Using the unnamed code with r2SCAN, we calculated the density of states near the Fermi level, formation energy and volume per atom of 6 crystals that contain nickel. Here are the numbers.

| crystal | structure | DOS within 0.2 eV of the Fermi level (states/eV per atom) | formation energy (eV/atom) | volume per atom (Å³) |
|---|---|---|---|---|
| CaNi2 | cubic Laves | 0.88 | -0.1186 | 15.012 |
| CaNi2Si2 | I4/mmm | 0.55 | -0.6537 | 15.132 |
| Al2NiPt | Heusler | 0.37 | -0.8575 | 13.161 |
| Zn3Ni | P4/mmm | 0.35 | -0.1189 | 12.834 |
| CoNiSi2 | Pmn2_1 | 0.30 | -0.4570 | 11.687 |
| CoNi2Si6 | Immm | 0.13 | -0.4180 | 12.703 |

As a rule of thumb for this table, the larger the volume per atom, the higher the density of states near the Fermi level, although the trend is not strict. One exception is CaNi2Si2 compared with CaNi2: CaNi2Si2 has the larger volume per atom of the two (15.132 Å³ against 15.012 Å³), yet its density of states near the Fermi level is lower (0.55 states/eV per atom against 0.88 states/eV per atom). The highest density of states near the Fermi level in the table belongs to CaNi2 (0.88 states/eV per atom), and the lowest to CoNi2Si6 (0.13 states/eV per atom). CaNi2 and CaNi2Si2 have nearly the same volume per atom (15.012 Å³ and 15.132 Å³), but clearly different densities of states near the Fermi level: 0.88 states/eV per atom for CaNi2 and 0.55 states/eV per atom for CaNi2Si2.